Fermi velocity and net spin moment per atom across a set of crystals that contain copper

These 12 crystals that contain copper are listed with their Fermi velocity and net spin moment per atom, which we calculated with PBE in FLEUR MaX-R8.1. Structure relaxation was done first, with PBEsol, and the values here build on those structures.

\begin{tabular}{lrr}
\hline
crystal & mean Fermi velocity (×10⁵ m/s) & net moment per atom (μB) \\
\hline
Fe2CoCu (Cmmm) & 3.1 & 1.613 \\
CrInFeCu (P4mm) & 2.0 & 1.265 \\
Co3Cu (I4/mmm) & 2.5 & 1.245 \\
CoNiCu (P3m1) & 3.1 & 0.712 \\
CoCu2 (CdI2 type) & 4.0 & 0.474 \\
CoCu2Pt (P4mm) & 3.7 & 0.473 \\
CuRh (CsCl type) & 3.2 & 0.457 \\
CoCu2Ag (R-3m) & 4.3 & 0.398 \\
Ni3Cu (Cu3Au type) & 2.8 & 0.371 \\
CuRu3 (Cu3Au type) & 3.1 & 0.317 \\
CoCu3 (Cu3Au type) & 2.3 & 0.307 \\
MgCuO2 (R-3m) & 1.3 & 0.000 \\
\hline
\end{tabular}

The largest net spin moment per atom belongs to Fe2CoCu, at 1.613 μB, and the smallest net spin moment per atom to MgCuO2, at 0.000 μB. There is no clear pattern between net spin moment per atom and Fermi velocity across these crystals.